Computed values of surface energy and mean nearest-neighbour distance for films with (001) faces

For 10 films with (001) faces, the surface energy and mean nearest-neighbour distance were calculated with MACE-MPA-0 in MACE 0.3.16, and the results are collected in the following table.

| crystal | crystal structure | film | surface energy (J/m²) | mean nearest-neighbour distance (Å) |
|---|---|---|---|---|
| AuSn4(001) | Ccce | 6.7 Å | 0.37 | 2.775 |
| CuAuSn2(001) | Pnnm | 8.6 Å | 0.62 | 2.696 |
| Ni(001) | fcc | 10.4 Å | 3.28 | 2.472 |
| FeNi(001) | C2/m | 17.0 Å | 2.73 | 2.460 |
| PdSi(001) | P4/nmm | 10.1 Å | 1.22 | 2.453 |
| MgO(001) | rock salt | 4.3 Å | 0.73 | 2.111 |
| ZrHfO4(001) | P2_1 | 5.2 Å | 1.95 | 2.004 |
| MgHf2O5(001) | Cmcm | 10.4 Å | 1.63 | 1.979 |
| Ag2SeO4(001) | Fddd | 9.4 Å | 0.33 | 1.874 |
| VO2(001) | P4_2/mnm | 7.0 Å | 1.36 | 1.859 |

At one end of the range lies AuSn4(001), with a mean nearest-neighbour distance of 2.775 Å, and at the other end lies VO2(001), with a mean nearest-neighbour distance of 1.859 Å. For these crystals, knowledge of the surface energy gives no clear indication of the mean nearest-neighbour distance.